Crystals that contain hafnium and their band gaps

Below are 13 crystals that contain hafnium. The columns give their band gaps. These values come from TASK calculations in GPAW 26.7.0. Before these calculations, the structures had been relaxed with PBEsol. The mean atomic mass is a property of the formula. The calculations do not produce it.

| crystal | structure | band gap (eV) | mean atomic mass (u) |
|---|---|---|---|
| ZrHfPd2Sn2 | P-4m2 | 0.62 | 120 |
| Zr2HfTiSe8 | Amm2 | 0.80 | 87 |
| HfSi2PbO8 | I-4m2 | 2.36 | 47 |
| ZrHfTi2O8 | C222 | 3.08 | 41 |
| HfTiPb2O6 | Fm-3m | 3.32 | 74 |
| Mg2HfTiO6 | Fm-3m | 3.79 | 37 |
| ZrHf2TiO8 | I-42m | 4.25 | 52 |
| Zr2HfTiO8 | I-42m | 4.32 | 45 |
| HfSi5N8 | I-4 | 4.79 | 31 |
| Zr2HfSnO8 | I-42m | 5.21 | 51 |
| ZrHfO4 | P-4m2 | 5.47 | 56 |
| ZrHfZn2O6 | R3 | 5.50 | 50 |
| HfO2 | P4_2/mnm | 5.52 | 70 |

There is no clear trend of the mean atomic mass with the band gap in this table. The band gap ranges from 0.62 eV to 5.52 eV. The low end is ZrHfPd2Sn2. The high end is HfO2.